Calculated values of change in volume per atom and distance to the site's neighbours across point defects in crystals that contain tungsten

Below we give the change in volume per atom and distance to the site's neighbours for 11 point defects in crystals that contain tungsten, as calculated with CHGNet 0.3.0 in the chgnet package.

| crystal | crystal structure | defect | change in volume (%) | mean distance to neighbours (Å) |
|---|---|---|---|---|
| WC | WC type | 25% Mo | -0.519 | 2.2164 |
| LiNbWO6 | R3 | Zn-doped, cell of 36 atoms | -0.509 | 2.2014 |
| MgWO4 | P2/c | 12.5% Cu | -0.147 | 2.1223 |
| WSi2 | I4/mmm | Ru-doped, cell of 48 atoms | -0.004 | 2.6067 |
| Fe2W | P6_3/mmc | 12.5% Mn | 0.282 | 2.3552 |
| Li2HfWO6 | R3 | Sc-doped, cell of 40 atoms | 0.287 | 2.1162 |
| CrWN2 | Pmm2 | 12.5% Ta | 0.659 | 2.1814 |
| TaWMo2P4 | Pmm2 | 6.25% As, −0.8% biaxial strain in the (001) plane | 0.675 | 2.5324 |
| Ta2VWP4 | P3m1 | 6.25% Se | 0.849 | 2.5955 |
| NbAl10W | P312 | 2.5% Cd | 1.490 | 2.9255 |
| IrWO4 | I4_1md | 25% Sb | 3.882 | 2.1891 |

In this set, the distance to the site's neighbours does not follow the change in volume per atom in any evident way. For the 4 entries that contain oxygen, the average distance to the site's neighbours comes to 2.1572 Å, while the remaining entries average 2.4876 Å. The distance to the site's neighbours ranges from 2.1162 Å for Sc-doped Li2HfWO6 to 2.9255 Å for NbAl10W with 2.5% Cd.